**Computed maximum atomic spin moment, density of states near the Fermi level and work function across films that contain platinum**

Calculations with PBEsol in VASP 6.6.1 provided the maximum atomic spin moment, density of states near the Fermi level and work function of 8 films that contain platinum, which are summarized in the table below.

```
crystal,crystal structure,film,max. spin moment of an atom (μB),DOS within 0.2 eV of the Fermi level (states/eV per atom),work function (eV)
Fe3Co5Pt2(110),–,"10 Å, Pt at the surface",2.8,0.92,5.5
Fe3Co4Ni6Pt2(100),–,"11 Å, Pt at the surface",2.7,1.18,5.4
Fe2PdPt(110),Pmmm,6.5 Å,3.0,0.87,5.0
Fe6NiPt(111),–,"8 Å, Ni at the surface",2.8,1.26,4.8
MnAlPt(11-20),P6_3/mmc,4.3 Å,3.6,0.92,4.8
Ni4Pt3Ru2(001),–,"12 Å, Ru at the surface",0.6,1.70,4.8
MnFeNiPt(110),P4mm,7.6 Å,4.0,0.89,4.7
NbV2Pt2Si(110),–,"8 Å, Nb at the surface",1.5,1.09,4.3
```

The density of states near the Fermi level and the maximum atomic spin moment tend to move in opposite directions: a higher density of states near the Fermi level usually comes with a smaller maximum atomic spin moment. An exception is found in Fe6NiPt(111) and NbV2Pt2Si(110). The density of states near the Fermi level is 1.26 states/eV per atom for Fe6NiPt(111) and 1.09 states/eV per atom for NbV2Pt2Si(110), so Fe6NiPt(111) has the higher density of states near the Fermi level, while its maximum atomic spin moment, 2.8 μB, is larger than that of NbV2Pt2Si(110), 1.5 μB. Of all entries, Fe2PdPt(110) shows the lowest density of states near the Fermi level, 0.87 states/eV per atom, and Ni4Pt3Ru2(001) the highest, 1.70 states/eV per atom.